### Crystals that contain nitrogen and their computed mean nearest-neighbour distance and density

This table covers 7 crystals that contain nitrogen. The columns give mean nearest-neighbour distance and density, calculated with PBE+SOC using SIESTA.

\begin{tabular}{lrrr}
\hline
crystal & structure & mean nearest-neighbour distance (Å) & density (g/cm³) \\
\hline
Al2PN & P3m1 & 2.05 & 2.66 \\
Ga2PN & P3m1 & 2.10 & 4.66 \\
GaIn3N4 & P3m1 & 2.11 & 6.37 \\
InN & zinc blende & 2.20 & 6.49 \\
ZrN & rock salt & 2.30 & 7.16 \\
In2PN & P3m1 & 2.31 & 5.32 \\
InN & NiAs type & 2.40 & 7.78 \\
\hline
\end{tabular}

InN (NiAs type) has the largest mean nearest-neighbour distance in the table, at 2.40 Å. Al2PN has the smallest, at 2.05 Å. Sorting by the mean nearest-neighbour distance roughly sorts the crystals by the density as well, in the same direction.

One exception involves In2PN and InN (zinc blende). Of the two, In2PN has the larger mean nearest-neighbour distance, 2.31 Å to 2.20 Å. Its density, at 5.32 g/cm³, is lower than the 6.49 g/cm³ of InN (zinc blende). In the series Al2PN 2.05 Å, Ga2PN 2.10 Å, In2PN 2.31 Å, one element moves down a group. The mean nearest-neighbour distance rises at each step.